We calculated density of states near the Fermi level, maximum atomic spin moment and degree of spin polarisation near the Fermi level for 6 crystals of space group Fm-3m with LAK, using VASP, and put the results in the table below. The atomic positions and cells were relaxed with r2SCAN first. The mean atomic mass follows directly from the chemical formula, so no calculation was needed for it.

| crystal | DOS within 0.2 eV of the Fermi level (states/eV per atom) | max. spin moment of an atom (μB) | mean atomic mass (u) | degree of spin polarisation (%) |
|---|---|---|---|---|
| ZrCoF6 | 0.96 | 2.787 | 33.0 | 100.0 |
| ZrCuF6 | 0.54 | 0.829 | 33.6 | 100.0 |
| Ba2NbRuO6 | 0.34 | 0.800 | 56.5 | 100.0 |
| La2TiFeO6 | 0.25 | 3.842 | 47.8 | 98.3 |
| Ba2FePbO6 | 0.12 | 3.523 | 63.4 | 95.8 |
| Sr2MnMoO6 | 0.33 | 4.075 | 42.2 | 7.0 |

Crystals with a higher degree of spin polarisation near the Fermi level mostly have a smaller maximum atomic spin moment. One exception is La2TiFeO6 against Ba2FePbO6: La2TiFeO6 has the higher degree of spin polarisation near the Fermi level (98.3 % versus 95.8 %), but its maximum atomic spin moment is larger, 3.842 μB versus 3.523 μB. ZrCuF6 and La2TiFeO6 have nearly the same degree of spin polarisation near the Fermi level, 100.0 % and 98.3 %, but their maximum atomic spin moment differs clearly: 0.829 μB against 3.842 μB.